### Calculated net spin moment per atom and degree of spin polarisation near the Fermi level of crystals that contain germanium

All entries are calculated values: the net spin moment per atom and degree of spin polarisation near the Fermi level of 9 crystals that contain germanium, computed with RPBE using VASP. The calculations were performed on structures relaxed beforehand with PBE.

\begin{tabular}{lrr}
\hline
crystal & net moment per atom (μB) & degree of spin polarisation (\%) \\
\hline
Fe6SiGe (P4/mmm) & 1.6 & 59 \\
Ru6SiGe (P4/mmm) & 0.2 & 8 \\
HfFe5Ge2Sn2 (Cm) & 0.8 & 29 \\
MnFe5Ge2Sn2 (Cm) & 1.1 & 5 \\
FeGe3Te2SeS (Pm) & 0.5 & 90 \\
MgMnGe (P4/nmm) & 0.7 & 30 \\
Mn6SiGe (P4/mmm) & 1.3 & 47 \\
MnGaGe (P4/nmm) & 0.7 & 10 \\
Co6SiGe (P4/mmm) & 0.8 & 75 \\
\hline
\end{tabular}

Within this set, the degree of spin polarisation near the Fermi level gives no useful indication of the net spin moment per atom. Calculations of this kind do not show whether all of these crystals can be made, and some of them exist only on paper.